# Lattice parameter c, density and lattice parameter b for a set of crystals of space group C2 that contain thallium

The table lists the lattice parameter c, density and lattice parameter b of 6 crystals of space group C2 that contain thallium, calculated with r2SCAN in VASP.

```
crystal,c (Å),density (g/cm³),b (Å)
Tl3Cu5O4,9.01,7.609,7.93
Mg10AlTl,9.43,3.001,5.45
Mg10TlCd,9.51,3.493,5.46
Mg10InTl,9.51,3.462,5.51
Mg10GaTl,9.42,3.285,5.46
Mg10TlPb,9.57,3.942,5.53
```

The highest density belongs to Tl3Cu5O4 (7.609 g/cm³), the lowest to Mg10AlTl (3.001 g/cm³). Crystals with a larger lattice parameter b mostly have a higher density as well. Compare Mg10InTl and Mg10TlCd: the lattice parameter b is 5.51 Å against 5.46 Å, so larger for Mg10InTl, but the density of Mg10InTl, 3.462 g/cm³, is lower than the 3.493 g/cm³ of Mg10TlCd.